**Table: effective hole mass and minimum direct gap of crystals of three elements**

This entry records the effective hole mass and minimum direct gap of 16 crystals of three elements. The values came from PBE calculations run in FLEUR MaX-R8.1. The crystal structures had been relaxed with PBEsol before these calculations. The mean atomic mass in the table was not calculated in these runs. It follows from the formula.

| crystal | hole mass (mₑ) | minimum direct gap (eV) | mean atomic mass (u) |
|---|---|---|---|
| TiSi3C4 (P-4m2) | 0.7 | 1.4 | 22.5 |
| ScAlO3 (R3c) | 1.1 | 4.9 | 24.0 |
| Sc5AlN6 (Cm) | 0.4 | 1.6 | 28.0 |
| GaBP2 (P-4m2) | 0.2 | 0.7 | 35.6 |
| Mg3Cd2O5 (Immm) | 1.5 | 2.0 | 37.8 |
| Mg3Cd2O5 (I4/mmm) | 0.7 | 2.2 | 37.8 |
| Li2AgCl3 (Immm) | 1.4 | 3.7 | 38.0 |
| Si3PbC4 (P3m1) | 0.6 | 1.2 | 42.4 |
| BaCaO2 (P-6m2) | 0.9 | 3.0 | 52.4 |
| Ga2In3N5 (C2/m) | 0.6 | 1.0 | 55.4 |
| CaSnS2 (R-3m) | 0.3 | 1.2 | 55.7 |
| HfSiC2 (P3m1) | 0.9 | 1.3 | 57.6 |
| La2SO2 (P-3m1) | 1.6 | 3.3 | 68.4 |
| BeHgS2 (R3m) | 0.4 | 0.9 | 68.4 |
| In3Br2Cl (P-6m2) | 0.2 | 1.0 | 90.0 |
| TaFeSb (half-Heusler) | 0.9 | 1.5 | 119.5 |

Crystals with a larger minimum direct gap mostly had a larger effective hole mass as well. One case ran the other way: Sc5AlN6, with the larger minimum direct gap (1.6 eV against 1.3 eV for HfSiC2), had an effective hole mass of 0.4 mₑ, smaller than the 0.9 mₑ of HfSiC2. The largest minimum direct gap in the table was found for ScAlO3, at 4.9 eV. The smallest minimum direct gap was that of GaBP2, at 0.7 eV. The mean minimum direct gap was 3.1 eV among the 5 crystals that contain oxygen and 1.4 eV among the rest.